The following table contains calculated values: the mean nearest-neighbour distance and formation energy of 8 crystals of space group P-3m1, obtained with r2SCAN in VASP 6.6.1.

| crystal | mean nearest-neighbour distance (Å) | formation energy (eV/atom) |
|---|---|---|
| Cs3Sb2I9 | 3.241 | −1.19 |
| In3Pd2 | 2.757 | −0.55 |
| Ga3Ag2 | 2.654 | 0.12 |
| MnCdS2 | 2.647 | −0.85 |
| NaCu4Se4 | 2.452 | −0.40 |
| Cr6GeSn | 2.450 | 0.39 |
| CaBe2P2 | 2.360 | −0.85 |
| AlMoN2 | 2.055 | −0.88 |

No clear connection between the formation energy and the mean nearest-neighbour distance can be seen among these crystals.